### Films that contain oxygen: mean nearest-neighbour distance and band gap

For 10 films that contain oxygen, the mean nearest-neighbour distance and band gap below were computed with r2SCAN using VASP.

| crystal | crystal structure | film | mean nearest-neighbour distance (Å) | band gap (eV) |
|---|---|---|---|---|
| ZnCdO2(010) | Cm | 8.5 Å | 1.988 | 1.10 |
| HfSnO4(110) | I4_1md | 7.3 Å | 1.998 | 2.92 |
| GeSnO4(100) | I-4m2 | 3.9 Å | 1.860 | 2.85 |
| MgZnCdO3(100) | P2_1/m | 11.0 Å | 2.087 | 0.00 |
| CaSO4(100) | Cmcm | 3.5 Å | 1.623 | 5.89 |
| Sr2PdO3(010) | Immm | 8.0 Å | 2.169 | 0.36 |
| SrWO4(001) | I4_1/a | 11.8 Å | 1.922 | 4.77 |
| NaSbO2(001) | C2/c | 6.6 Å | 2.049 | 1.99 |
| Zn2SnO4(010) | Pbam | 4.9 Å | 1.921 | 2.24 |
| HfO2(100) | Pca2_1 | 10.4 Å | 1.995 | 4.67 |

Sr2PdO3(010) has the largest mean nearest-neighbour distance in the table, 2.169 Å, and CaSO4(100) the smallest, 1.623 Å. Where the mean nearest-neighbour distance is larger, the band gap tends to be smaller. Compare HfO2(100) and Zn2SnO4(010): the mean nearest-neighbour distance is 1.995 Å against 1.921 Å, so larger for HfO2(100), but the band gap of HfO2(100), 4.67 eV, is larger than the 2.24 eV of Zn2SnO4(010). SrWO4(001) and Zn2SnO4(010) have nearly the same mean nearest-neighbour distance (1.922 Å, 1.921 Å) but clearly different band gaps (4.77 eV, 2.24 eV).